Below are 13 crystals of three elements. Their minimum direct gaps were calculated using rSCAN as implemented in GPAW. The geometries used here come from an earlier relaxation with rev-vdW-DF2. Unlike the other columns, the mean atomic mass comes straight from the formula rather than from the calculations.

| crystal | structure | mean atomic mass (u) | minimum direct gap (eV) |
|---|---|---|---|
| Hf4Se7S | P3m1 | 108.23 | 1.51 |
| Y2Ge2Te5 | P-3m1 | 106.79 | 0.99 |
| Ge2As2Te5 | P-3m1 | 103.68 | 0.36 |
| GeSnSe2 | Pmc2_1 | 87.32 | 1.16 |
| W3MoS8 | P-6m2 | 75.33 | 1.53 |
| Zn2GeSe3 | P3m1 | 73.38 | 1.47 |
| CdPtCl6 | R-3m | 65.02 | 2.02 |
| MnPSe3 | R-3 | 64.56 | 1.41 |
| GaSBr | Pmmn | 60.56 | 1.76 |
| GeSnO2 | Cm | 55.83 | 2.18 |
| Ga2Ge2O5 | P-3m1 | 40.52 | 1.24 |
| AlB2P3 | Cmcm | 23.59 | 0.97 |
| InB7N8 | Amm2 | 18.91 | 1.09 |

The values give no clear sign that minimum direct gap and mean atomic mass are connected in this set. The minimum direct gap ranges from 0.36 eV for Ge2As2Te5 to 2.18 eV for GeSnO2.